# Calculated formation energy, lattice parameter b and volume per atom for crystals of space group P2/m that contain carbon

For 13 crystals of space group P2/m that contain carbon the table gives formation energy, lattice parameter b and volume per atom, each value calculated at the MACE-MPA-0 level with MACE.

| crystal | formation energy (eV/atom) | b (Å) | volume per atom (Å³) |
|---|---|---|---|
| ZrTi2VC2N2 | -1.19 | 3.090 | 10.34 |
| Zr3Ti3V2C4N4 | -1.18 | 3.135 | 10.75 |
| HfTaC2 | -0.89 | 3.211 | 11.76 |
| TiTaC2 | -0.83 | 3.112 | 10.67 |
| ZrTaC2 | -0.81 | 3.234 | 12.03 |
| TiTa2VC4 | -0.69 | 3.085 | 10.39 |
| TiTaNb2C4 | -0.68 | 3.149 | 11.05 |
| TaNb7C8 | -0.56 | 3.182 | 11.39 |
| Ta2W2CN | -0.45 | 3.066 | 12.92 |
| CaAl2C2 | 0.15 | 3.260 | 14.70 |
| CaGa2C2 | 0.45 | 3.348 | 15.21 |
| CrMoC2S2 | 0.50 | 2.948 | 13.36 |
| CaIn2C2 | 0.80 | 3.578 | 18.75 |

Looking across the table, a larger volume per atom tends to come with a higher formation energy. Compare HfTaC2 with TiTa2VC4. The volume per atom is larger for HfTaC2 (11.76 Å³ against 10.39 Å³), but the formation energy of HfTaC2 is lower (-0.89 eV/atom against -0.69 eV/atom).